Results for crystals that contain barium: calculated shear modulus and Debye temperature

Listed below are the shear modulus and Debye temperature of 10 crystals that contain barium, as obtained from calculations at the MACE-MPA-0 level with MACE.

```
crystal        structure  shear modulus (GPa)  elastic Debye temperature (K)
BaZrAl4Si2Ge2       P2/m                30.66                            325
BaScAlB2O7            R3                17.41                            326
BaSrIrO4            I4mm                46.95                            336
BaSrAl8             C2/m                28.15                            347
BaSrCu2O4            P-1                37.95                            350
Ba3Sn2O7          I4/mmm                60.95                            400
BaSr2Ta3O9        P4/mmm                71.88                            415
BaGeO3              R-3m                61.29                            432
Ba2TiRuO6           C2/m                63.22                            441
Ba2SrTi3O9          P3m1                54.05                            442
```

In the majority of cases, the crystals of higher shear modulus are also those of higher Debye temperature. BaSr2Ta3O9 and Ba2SrTi3O9 go against this tendency. BaSr2Ta3O9 has the higher shear modulus of the two (71.88 GPa against 54.05 GPa). Yet its Debye temperature is lower: 415 K against 442 K. Crystals that contain aluminium, 3 in number, show a mean shear modulus of 25.41 GPa, while the others show 56.61 GPa.